For this table we took 11 crystals of space group R-3m and ran EAM calculations in LAMMPS to get their bulk modulus, Young's modulus and Debye temperature. The mean atomic mass column came from the formulas, not from the calculations.

| crystal | mean atomic mass (u) | bulk modulus (GPa) | Young's modulus (GPa) | elastic Debye temperature (K) |
|---|---|---|---|---|
| FeMo3 | 86 | 207.69 | 271.35 | 447.05 |
| Ni5Cu3 | 61 | 160.29 | 203.58 | 440.56 |
| FeCoNi2 | 58 | 159.61 | 166.12 | 401.80 |
| Al3Co | 35 | 79.01 | 90.30 | 398.62 |
| Ti2Co3Ag | 63 | 145.77 | 136.89 | 363.12 |
| Co2NiPd | 71 | 164.40 | 153.92 | 354.38 |
| Co2Ni2Ag | 69 | 143.93 | 143.15 | 348.70 |
| AgW3 | 165 | 259.88 | 293.42 | 340.02 |
| CoNi2Pt | 93 | 182.57 | 161.02 | 314.24 |
| NiCu2Pt | 95 | 152.55 | 136.89 | 287.17 |
| CoAg3 | 96 | 119.73 | 112.86 | 272.12 |

FeMo3 stood out with the highest Debye temperature of the set, 447.05 K, and CoAg3 with the lowest Debye temperature, 272.12 K. When we lined up mean atomic mass against Debye temperature, the crystals with a higher mean atomic mass mostly had a lower Debye temperature, though not in every case. An exception we marked was FeMo3. Its mean atomic mass of 86 u was higher than the 35 u of Al3Co, but its Debye temperature of 447.05 K came out higher than the 398.62 K of Al3Co.